Below are calculated values of densities of states near the Fermi level for 11 crystals that contain sulfur. The calculations used PBEsol in GPAW. The geometries used here come from an earlier relaxation with PBE+D3(BJ). The mean atomic mass is not a calculated result. It follows from the formula.

```
crystal	mean atomic mass (u)	DOS within 0.2 eV of the Fermi level (states/eV per atom)
TiSnS4 (P2/m)	49	0.17
VMoS4 (P-6m2)	46	0.43
TaWSe2S2 (P-6m2)	98	0.43
SnSeS (P-3m1)	77	0.44
VWSe2S2 (P-6m2)	76	0.46
Sn2TeSe2S (P3m1)	93	0.46
ReMoSe2S2 (P-6m2)	84	0.52
ReWS4 (P-6m2)	83	0.58
TaReSe2S2 (P-6m2)	98	0.70
Re2Se3S (P3m1)	107	0.72
TaReTeS3 (P3m1)	98	0.95
```

The highest density of states near the Fermi level here is 0.95 states/eV per atom, for TaReTeS3. The lowest is 0.17 states/eV per atom, for TiSnS4. In this table, the density of states near the Fermi level tends to be higher where the mean atomic mass is higher.

TaWSe2S2 has a higher mean atomic mass than ReWS4, at 98 u against 83 u. Yet its density of states near the Fermi level is lower, at 0.43 states/eV per atom against 0.58 states/eV per atom. Split the table into the 5 crystals that contain rhenium and the rest. The mean density of states near the Fermi level is 0.69 states/eV per atom for the first group and 0.40 states/eV per atom for the second.